**Mean nearest-neighbour distance and maximum atomic spin moment of crystals that contain scandium**

For 6 crystals that contain scandium, we collect here the mean nearest-neighbour distance and maximum atomic spin moment as obtained from r2SCAN calculations carried out in VASP 6.6.1. Unlike the other columns, the mean atomic mass is fixed by the formula and needs no calculation.

```
crystal     structure  mean nearest-neighbour distance (Å)  mean atomic mass (u)  max. spin moment of an atom (μB)
Sc3AlCu2O8       R-3m                                1.961                  29.8                              0.70
ScNiO3           R-3c                                1.938                  30.3                              0.94
ScCr2CuS4      P4/mmm                                2.335                  42.6                              1.74
ScCo5          P6/mmm                                2.451                  56.6                              1.81
Sr2ScRuO6        C2/m                                2.082                  41.7                              2.04
ScMnFeBiO6         R3                                1.993                  46.1                              3.57
```

On the whole, the mean atomic mass is higher where the mean nearest-neighbour distance is larger, although the trend is not strict. Among the departures from this tendency is Sc3AlCu2O8. Its mean nearest-neighbour distance of 1.961 Å exceeds the 1.938 Å of ScNiO3, whereas its mean atomic mass (29.8 u) is lower than the 30.3 u found for ScNiO3.